## Point defects in crystals that contain silicon: density of states near the Fermi level and distance to the site's neighbours

Below are PBEsol values of density of states near the Fermi level and distance to the site's neighbours for 12 point defects in crystals that contain silicon, obtained with the unnamed plane-wave code.

```
crystal,crystal structure,defect,DOS within 0.4 eV of the Fermi level (states/eV per atom),mean distance to neighbours (Å)
MoSi2,I4/mmm,"W-doped, cell of 27 atoms",0.121,2.6059
WMoSi4,Imma,16.7% Mn,0.161,2.5621
HfSi2,Cmcm,2.78% Ga,0.229,2.7155
Co3NiSi8,C2/m,"As-doped, cell of 36 atoms",0.251,2.3190
CaSi2,R-3m,"3.12% Sb, −1.2% biaxial strain in the (0001) plane",0.260,2.5860
HfTiSi4,F222,"Bi-doped, cell of 36 atoms",0.324,2.9757
Nb2Si3C5,Imm2,20% B,0.349,2.1014
CoSi2,fluorite,"Ni-doped, cell of 48 atoms",0.411,2.3114
ThOs2Si2,I4/mmm,"Au-doped, cell of 25 atoms",0.449,2.5215
Sr2Ni2SiGe,Pmm2,25% Fe,0.818,2.3237
Nb3Si,Pm-3n,"Hf-doped, cell of 32 atoms",1.070,2.9697
CeRu2Si2,I4/mmm,10% Ni,1.419,2.4228
```

CeRu2Si2 with 10% Ni has the highest density of states near the Fermi level (1.419 states/eV per atom), W-doped MoSi2 the lowest (0.121 states/eV per atom). Density of states near the Fermi level and distance to the site's neighbours show no clear relation in this table.